# Table of density of states near the Fermi level and maximum atomic spin moment for single layers

For 11 single layers, the density of states near the Fermi level and maximum atomic spin moment were calculated with PBEsol using FLEUR, and the results are given in the following table. Before these calculations, the structures had been relaxed using PBE.

| crystal | DOS within 0.2 eV of the Fermi level (states/eV per atom) | max. spin moment of an atom (μB) |
|---|---|---|
| TiCl3 | 0.8 | 0.83 |
| NbCrS4 | 0.5 | 2.40 |
| FeI2 | 1.1 | 3.41 |
| VSnS4 | 0.4 | 0.72 |
| Fe2AsI | 0.6 | 2.52 |
| CoBr2 | 1.8 | 2.28 |
| NbCrTe4 | 0.5 | 2.55 |
| VMoSe4 | 0.7 | 0.00 |
| PtMoTe4 | 0.8 | 0.00 |
| NbCrSe4 | 0.4 | 2.44 |
| FeCl2 | 0.8 | 3.54 |

Splitting the table gave a mean maximum atomic spin moment of 3.16 μB for the 3 crystals that contain iron and of 1.40 μB for the others. The values did not reveal any clear connection between the maximum atomic spin moment and the density of states near the Fermi level.